We start from a table of 9 crystals of space group P-42m. For each one it gives the maximum zone-centre phonon frequency without LO shift and bulk modulus, as calculated with PBEsol in VASP. Calculations of this kind do not tell us whether all of these crystals can be made. Some of them exist only on paper.

<table>
<tr><th>crystal</th><th>max. phonon at Γ, no LO shift (cm⁻¹)</th><th>bulk modulus (GPa)</th></tr>
<tr><td>ZnCdHg2Te4</td><td>166</td><td>42.8</td></tr>
<tr><td>In4SbAs2P</td><td>284</td><td>53.8</td></tr>
<tr><td>AlGaIn2Sb4</td><td>298</td><td>46.4</td></tr>
<tr><td>Ga4SbAs2P</td><td>323</td><td>66.5</td></tr>
<tr><td>Al2CdTe4</td><td>345</td><td>33.4</td></tr>
<tr><td>Al4SbAs2P</td><td>388</td><td>69.6</td></tr>
<tr><td>AlGa2InP4</td><td>420</td><td>79.7</td></tr>
<tr><td>Si5Sn2Pb</td><td>421</td><td>64.1</td></tr>
<tr><td>Si5GeSn2</td><td>434</td><td>72.6</td></tr>
</table>

In this set, no crystal has a maximum zone-centre phonon frequency without LO shift above that of Si5GeSn2 (434 cm⁻¹), and none has one below that of ZnCdHg2Te4 (166 cm⁻¹). Crystals with a higher bulk modulus mostly have a higher maximum zone-centre phonon frequency without LO shift as well. A case that runs against it is In4SbAs2P, whose bulk modulus of 53.8 GPa exceeds the 33.4 GPa of Al2CdTe4, while its maximum zone-centre phonon frequency without LO shift of 284 cm⁻¹ is lower than the value for Al2CdTe4, 345 cm⁻¹. The trend also fails for Al4SbAs2P and Si5Sn2Pb: Al4SbAs2P has the higher bulk modulus of the two (69.6 GPa against 64.1 GPa), but its maximum zone-centre phonon frequency without LO shift is lower, 388 cm⁻¹ compared with 421 cm⁻¹ for Si5Sn2Pb. The maximum zone-centre phonon frequency without LO shift decreases steadily down the group: Al4SbAs2P 388 cm⁻¹, Ga4SbAs2P 323 cm⁻¹, In4SbAs2P 284 cm⁻¹.